We look at the volume per atom and density of 16 crystals that contain beryllium. The numbers are calculated, not measured. The method is PBE, and the program is Quantum ESPRESSO 7.5. Mean atomic mass needs no calculation of the crystal. The formula fixes it.

| crystal | structure | mean atomic mass (u) | volume per atom (Å³) | density (g/cm³) |
|---|---|---|---|---|
| BeHg3Te4 | P-43m | 140.1 | 32.824 | 7.1 |
| BeAu2 | I4/mmm | 134.3 | 14.581 | 15.3 |
| BeCdHgTe3 | P3m1 | 117.5 | 31.890 | 6.1 |
| SrTiBePb2 | P4/nmm | 111.8 | 24.727 | 7.5 |
| La2Be3As4 | P-6m2 | 67.2 | 24.484 | 4.6 |
| Be2Cd3S5 | R3m | 51.6 | 21.172 | 4.0 |
| TiBeCo2 | Heusler | 43.7 | 10.883 | 6.7 |
| Sc2BeP2Se | P-6m2 | 40.0 | 22.442 | 3.0 |
| NaBe2Ge2 | P4/nmm | 37.3 | 15.725 | 3.9 |
| Zn5BeO6 | P31m | 36.0 | 11.249 | 5.3 |
| BeCo2O3 | Imm2 | 29.1 | 9.680 | 5.0 |
| TiBe | CsCl type | 28.4 | 12.616 | 3.7 |
| YBe2N2Cl | P-6m2 | 28.4 | 11.893 | 4.0 |
| Be5Pd | F-43m | 25.2 | 8.929 | 4.7 |
| MgBeO2 | Cm | 16.3 | 9.459 | 2.9 |
| Li2Be2SiS | P4mm | 15.3 | 13.623 | 1.9 |

The volume per atom and the mean atomic mass tend to go together. A larger volume per atom mostly comes with a higher mean atomic mass. One exception is Li2Be2SiS against BeCo2O3. Li2Be2SiS has the larger volume per atom (13.623 Å³ against 9.680 Å³). Yet its mean atomic mass is lower: 15.3 u against 29.1 u. The 3 crystals that contain oxygen have a mean volume per atom of 10.129 Å³. The others have a mean of 18.907 Å³.